Results for crystals that contain arsenic: volume per atom, bulk modulus and estimated Vickers hardness

We calculate the volume per atom, bulk modulus and estimated Vickers hardness of 11 crystals that contain arsenic with MACE-MPA-0+D3(BJ) in MACE, and the table below gives the results.

\begin{tabular}{lrrrr}
\hline
crystal & structure & volume per atom (Å³) & bulk modulus (GPa) & estimated Vickers hardness (GPa) \\
\hline
In3As2P & Cmc2\_1 & 27.65 & 62.7 & 4 \\
In2AsP & R3m & 27.23 & 64.9 & 4 \\
Ga2InSb2As & Cm & 28.60 & 50.6 & 3 \\
GaIn4Sb3As2 & Cm & 30.97 & 48.6 & 3 \\
Al4SbAsP2 & R3m & 22.54 & 86.5 & 5 \\
Al4As3P & P-43m & 22.05 & 93.1 & 6 \\
Al3In2As3P2 & R3m & 23.70 & 77.2 & 5 \\
GaAlAs2 & Pmn2\_1 & 22.81 & 81.8 & 5 \\
Ga3In2As5 & Cm & 25.16 & 62.2 & 4 \\
GaIn3As2P2 & P-4m2 & 25.73 & 66.2 & 4 \\
Al4GaAs5 & I-4 & 22.80 & 86.9 & 5 \\
\hline
\end{tabular}

As a tendency, the table pairs a higher estimated Vickers hardness with a smaller volume per atom. For the remaining crystals the mean volume per atom is 27.56 Å³, while for the 5 that contain aluminium it is 22.78 Å³. Al4As3P gives the smallest volume per atom we find in this table, 22.05 Å³, while GaIn4Sb3As2 gives the largest volume per atom, 30.97 Å³.